Listed below are 16 crystals that contain niobium together with their density and maximum zone-centre phonon frequency without LO shift, as calculated with PET-OMAD-S in UPET. The mean atomic mass is included for reference. It comes from the formula, not from the calculations.

| crystal | mean atomic mass (u) | density (g/cm³) | max. phonon at Γ, no LO shift (cm⁻¹) |
|---|---|---|---|
| NbBiTe2 (P-3m1) | 139.27 | 8.71 | 249.2 |
| Nb3Os (Pm-3n) | 117.24 | 11.62 | 288.0 |
| TaNbNi2 (P4/mmm) | 97.81 | 11.72 | 222.5 |
| Nb2CuRu (P4/mmm) | 87.61 | 9.62 | 212.8 |
| NbGa2 (P6/mmm) | 77.45 | 8.20 | 223.3 |
| TaNbN2 (Pmm2) | 75.47 | 11.76 | 568.7 |
| Ta2Nb2CN3 (I4/mmm) | 75.22 | 11.74 | 709.8 |
| HfNbC2 (P-6m2) | 73.85 | 10.19 | 682.6 |
| NbBiO4 (Cmmm) | 60.98 | 7.21 | 724.5 |
| Ti5Nb (P-62m) | 55.37 | 5.44 | 280.4 |
| ZrNb2Mo3N6 (P3m1) | 54.08 | 8.62 | 598.6 |
| Na2Nb3TeS6 (P-62m) | 53.72 | 4.38 | 419.8 |
| TiNbAl12W2 (Pmmm) | 52.01 | 5.69 | 373.1 |
| NbSi2SnC2 (P3m1) | 48.63 | 5.51 | 875.0 |
| NbSi5Ge3C3 (P3m1) | 40.60 | 4.35 | 750.8 |
| NbSi4C5 (P3m1) | 26.53 | 3.98 | 853.9 |

Of the crystals in the table, NbSi2SnC2 has the highest maximum zone-centre phonon frequency without LO shift, at 875.0 cm⁻¹, and Nb2CuRu the lowest, at 212.8 cm⁻¹. There is a general tendency for the mean atomic mass to be lower where the maximum zone-centre phonon frequency without LO shift is higher. A counterexample is provided by Ta2Nb2CN3 and TiNbAl12W2. With a maximum zone-centre phonon frequency without LO shift of 709.8 cm⁻¹, Ta2Nb2CN3 lies above TiNbAl12W2 at 373.1 cm⁻¹, but its mean atomic mass, at 75.22 u, is higher than the 52.01 u found for TiNbAl12W2. For the 3 crystals that contain silicon, the maximum zone-centre phonon frequency without LO shift averages 826.6 cm⁻¹. The other crystals in the table average 427.2 cm⁻¹.